For 8 crystals that contain rhodium, the elastic constant C12 and minimum optical phonon frequency were calculated with r2SCAN in VASP and collected in the table below.

```
crystal	structure	C12 (GPa)	min. optical phonon at Γ (cm⁻¹)
AuRh3	Cu3Au type	201.56	130
RhSi	P2_13	188.95	113
TaRh	P4/mmm	159.73	137
ThRh3	Cu3Au type	138.37	110
PtRhSi	half-Heusler	130.26	213
RhPb	P6/mmm	97.40	-82
Rh3Si2Se2	R-3m	81.83	-97
Rh3Ge2Se2	R-3m	76.79	-83
```

Crystals with a higher elastic constant C12 tended to have a higher minimum optical phonon frequency as well. The tendency did not hold for RhSi and PtRhSi. With a higher elastic constant C12 (188.95 GPa against 130.26 GPa), RhSi nevertheless had the lower minimum optical phonon frequency of the two (113 cm⁻¹ against 213 cm⁻¹). The elastic constant C12 ranged from 76.79 GPa for Rh3Ge2Se2 to 201.56 GPa for AuRh3. The phonon frequencies in the table were recorded with imaginary values shown as negative ones. Any such value indicated that the structure was unstable in this form.